Crystals that contain niobium: elastic constant C12 and longitudinal speed of sound

This table brings together 13 crystals that contain niobium and reports their elastic constant C12 and longitudinal speed of sound, which we compute with PBEsol in the unnamed code.

| crystal | structure | C12 (GPa) | longitudinal speed of sound (km/s) |
|---|---|---|---|
| HfNbB4 | P6/mmm | 103.4 | 8.052 |
| TiNb2Si2 | P4/mbm | 102.4 | 7.659 |
| NbO2 | I4_1/a | 112.1 | 7.591 |
| HfTiNbN3 | I4mm | 266.3 | 7.268 |
| Nb2V2Si4As3P | I4mm | 47.3 | 7.129 |
| NbW2CN2 | P3m1 | 194.9 | 7.083 |
| Ti3Nb3SiGe2 | P-62m | 118.0 | 6.528 |
| Nb3Si | Pm-3n | 118.6 | 6.354 |
| Ti2NbRu3 | P4/mmm | 143.5 | 6.347 |
| Na2TaNbO6 | R3 | 74.3 | 6.072 |
| NbMnInCo | F-43m | 150.6 | 5.864 |
| TaNb | CsCl type | 155.2 | 4.516 |
| NbGaF6 | R-3 | -0.2 | 1.143 |

At the top of the range in elastic constant C12 stands HfTiNbN3 with 266.3 GPa. At the bottom stands NbGaF6 with -0.2 GPa. The elastic constant C12 and the longitudinal speed of sound show no clear relation in this table.